## Calculated surface energy and mean nearest-neighbour distance for films that contain cadmium

The table lists surface energy and mean nearest-neighbour distance for 10 films that contain cadmium. All values were calculated with PET-OMat-S in UPET.

| crystal | crystal structure | film | surface energy (J/m²) | mean nearest-neighbour distance (Å) |
|---|---|---|---|---|
| CdGeN2(010) | Pna2_1 | 10.3 Å | 1.3 | 1.943 |
| ZnCdO2(010) | Pmn2_1 | 18.3 Å | 1.9 | 2.021 |
| Mg3Cd2O5(010) | Immm | 6.7 Å | 0.6 | 2.175 |
| CdZnS2(10-10) | P6_3mc | 3.5 Å | 0.2 | 2.322 |
| ZnCd2S3(100) | C2 | 18.0 Å | 0.4 | 2.422 |
| MgZn3CdSe5(100) | Imm2 | 6.1 Å | 0.3 | 2.484 |
| MgCd3Se2S2(010) | Cm | 8.4 Å | 0.3 | 2.512 |
| CaCd2P2(11-20) | P-3m1 | 6.5 Å | 0.7 | 2.676 |
| Cd2TeSe(11-20) | P3m1 | 9.1 Å | 0.2 | 2.688 |
| CdPbTeSe(11-20) | R3m | 8.7 Å | 0.1 | 2.708 |

- ZnCdO2(010) has the highest surface energy, at 1.9 J/m². CdPbTeSe(11-20) has the lowest, at 0.1 J/m².
- Compare mean nearest-neighbour distance and surface energy. In most cases, the crystal with the larger mean nearest-neighbour distance has the lower surface energy.
- CaCd2P2(11-20) and CdZnS2(10-10) are one exception. The mean nearest-neighbour distance of CaCd2P2(11-20) is larger (2.676 Å against 2.322 Å). But its surface energy is higher (0.7 J/m² against 0.2 J/m²).